### Crystals that contain oxygen: band gap and maximum atomic spin moment

The table below lists the band gap and maximum atomic spin moment of 6 crystals that contain oxygen, calculated with LDA in GPAW. These calculations start from structures relaxed with r2SCAN.

| crystal | structure | band gap (eV) | max. spin moment of an atom (μB) |
|---|---|---|---|
| MnH4Cl2O2 | C2/m | 1.30 | 4.331 |
| AlFeBi2O6 | R3 | 0.58 | 3.884 |
| ZrHf2MoO8 | P-42m | 0.53 | 1.527 |
| ZrRuPb2O6 | P4/mmm | 0.00 | 0.884 |
| K2HfRuO6 | Fm-3m | 0.00 | 0.000 |
| TiTaO4 | I-4m2 | 0.00 | 0.545 |

The maximum atomic spin moment and the band gap tend to rise together: where the maximum atomic spin moment is larger, the band gap is usually larger too.